The table lists the effective hole mass, band gap and density of 9 crystals of space group R-3m, calculated with r2SCAN in VASP 6.6.1.

| crystal | hole mass (mₑ) | band gap (eV) | density (g/cm³) |
|---|---|---|---|
| RbKSn2O3 | 0.24 | 1.4 | 4.34 |
| Rb2LiLuCl6 | 1.69 | 5.9 | 3.44 |
| GdInN2 | 0.61 | 1.5 | 8.91 |
| MgHgO2 | 1.34 | 2.3 | 7.98 |
| KNaI2 | 1.00 | 4.5 | 3.38 |
| ScAuS2 | 0.42 | 1.4 | 5.57 |
| MgPb3S4 | 0.21 | 0.6 | 6.61 |
| Na2CdSe2O6 | 4.64 | 4.3 | 4.25 |
| Li5Cl2F3 | 0.88 | 5.6 | 2.40 |

Across the table, effective hole mass and band gap largely rise together. MgHgO2 and Li5Cl2F3 do not follow this: MgHgO2 has the larger effective hole mass (1.34 mₑ against 0.88 mₑ), but its band gap is smaller (2.3 eV against 5.6 eV). Na2CdSe2O6 has the largest effective hole mass in the table (4.64 mₑ), and MgPb3S4 has the smallest effective hole mass (0.21 mₑ).